Crystals of space group P-3m1: band gap, effective hole mass and density

Values of band gap, effective hole mass and density for 15 crystals of space group P-3m1. They were calculated in CP2K 2026.2 with optB88-vdW.

```
crystal    band gap (eV)  hole mass (mₑ)  density (g/cm³)
Ge3I4Br2           1.018            1.56            4.635
K3NaTe2O8          2.343            2.68            3.516
CdGe2Br6           2.200            1.65            4.552
ZrHf2S6            0.885            0.71            5.358
TiSn2S6            0.430            0.91            3.955
CdGe2Cl6           2.580            2.33            3.379
CdH2O2             1.629            1.21            4.735
Ge2Sb2Te5          0.412            0.09            5.960
Hf2CN4             2.548            1.48            8.220
HfTiS4             0.327            0.64            4.709
Sn3Se2S4           0.505            0.68            4.771
SrCa2As2           1.523            0.52            3.458
GaInS2             0.632            0.23            4.177
Cs2PtC2            1.238            0.39            5.405
Sc2Ge2Te5          0.755            0.74            5.418
```

For effective hole mass, the top value is 2.68 mₑ, for K3NaTe2O8. The bottom value is 0.09 mₑ, for Ge2Sb2Te5. A larger effective hole mass mostly goes with a larger band gap in this table. Compare TiSn2S6 with Cs2PtC2. TiSn2S6 has the larger effective hole mass (0.91 mₑ against 0.39 mₑ), but its band gap is smaller (0.430 eV against 1.238 eV). Split the table by whether the crystals contain cadmium. The 3 that do have a mean effective hole mass of 1.73 mₑ. The others average 0.89 mₑ.